I ran PET-OMat-S calculations in UPET 0.3.1 on 10 crystals that contain nitrogen, and the table below collects their shear modulus, elastic constant C12, elastic constant C33 and formation energy.

```json
[
  {"crystal": "Ta2CrMoN4 (P3m1)", "shear modulus (GPa)": 29.89, "C12 (GPa)": 191, "C33 (GPa)": 298.33, "formation energy (eV/atom)": -0.5961},
  {"crystal": "Mo2SiN (P4/mmm)", "shear modulus (GPa)": 43.75, "C12 (GPa)": 278, "C33 (GPa)": 421.42, "formation energy (eV/atom)": 0.4436},
  {"crystal": "ZrSi5N8 (I-4)", "shear modulus (GPa)": 78.40, "C12 (GPa)": 231, "C33 (GPa)": 270.50, "formation energy (eV/atom)": -1.0196},
  {"crystal": "ZrGeN2 (R-3m)", "shear modulus (GPa)": 83.10, "C12 (GPa)": 73, "C33 (GPa)": 256.47, "formation energy (eV/atom)": -0.5937},
  {"crystal": "TiCrWN3 (P3m1)", "shear modulus (GPa)": 92.41, "C12 (GPa)": 183, "C33 (GPa)": 363.54, "formation energy (eV/atom)": -0.7135},
  {"crystal": "TaVN (P3m1)", "shear modulus (GPa)": 94.97, "C12 (GPa)": 140, "C33 (GPa)": 393.93, "formation energy (eV/atom)": -0.8730},
  {"crystal": "InAlN2 (P4/mmm)", "shear modulus (GPa)": 121.27, "C12 (GPa)": 45, "C33 (GPa)": 292.77, "formation energy (eV/atom)": -0.2272},
  {"crystal": "Sc3InN4 (P4/mmm)", "shear modulus (GPa)": 124.66, "C12 (GPa)": 68, "C33 (GPa)": 302.15, "formation energy (eV/atom)": -1.3837},
  {"crystal": "YSc2N3 (I4/mmm)", "shear modulus (GPa)": 133.59, "C12 (GPa)": 74, "C33 (GPa)": 347.75, "formation energy (eV/atom)": -1.8483},
  {"crystal": "YAl7N8 (P4/mmm)", "shear modulus (GPa)": 163.42, "C12 (GPa)": 20, "C33 (GPa)": 385.67, "formation energy (eV/atom)": -1.1522}
]
```

On the whole, a higher elastic constant C12 mostly comes with a lower shear modulus here. TaVN and ZrGeN2 do not fit the tendency. With 140 GPa against 73 GPa, TaVN has the higher elastic constant C12, while its shear modulus of 94.97 GPa is higher than the 83.10 GPa of ZrGeN2. For elastic constant C12, the range runs from 20 GPa for YAl7N8 up to 278 GPa for Mo2SiN.